Calculated values of maximum atomic spin moment and work function follow for 10 films that contain nickel. Method: PBE. Program: VASP 6.6.1. All geometries come from a prior relaxation with PBEsol.

| crystal | crystal structure | film | max. spin moment of an atom (μB) | work function (eV) |
|---|---|---|---|---|
| Ni2Ag2Au(100) | – | 8 Å, Au at the surface | 0.385 | 4.928 |
| NiPt3(001) | C2/c | 8.9 Å | 0.918 | 5.533 |
| Mg5Ni2O7(110) | – | 10 Å, Ni at the surface | 1.503 | 5.577 |
| CoNiCu(100) | C2/m | 12.2 Å | 1.722 | 5.214 |
| Fe3Co4Ni6Pt2(100) | – | 11 Å, Pt at the surface | 2.743 | 5.228 |
| Fe2Co3NiPt(100) | – | 10 Å, Pt at the surface | 2.782 | 5.102 |
| CrNi3(100) | I4/mmm | 6.9 Å | 2.897 | 4.660 |
| MnNiTe2(10-10) | P-3m1 | 13.9 Å | 3.625 | 4.616 |
| MnCoNiPt(110) | – | 8 Å, Mn at the surface | 3.707 | 4.885 |
| Mn2NiPd(110) | – | 8 Å, Mn at the surface | 3.866 | 4.519 |

The trend is negative. Crystals whose maximum atomic spin moment is larger usually show a smaller work function. Compare Fe3Co4Ni6Pt2(100) and Ni2Ag2Au(100). Maximum atomic spin moment: 2.743 μB and 0.385 μB. Work function: 5.228 eV and 4.928 eV. So Fe3Co4Ni6Pt2(100) has the larger maximum atomic spin moment but the larger work function. The maximum atomic spin moment of Mn2NiPd(110) is the largest in the set (3.866 μB). The maximum atomic spin moment of Ni2Ag2Au(100) is the smallest (0.385 μB).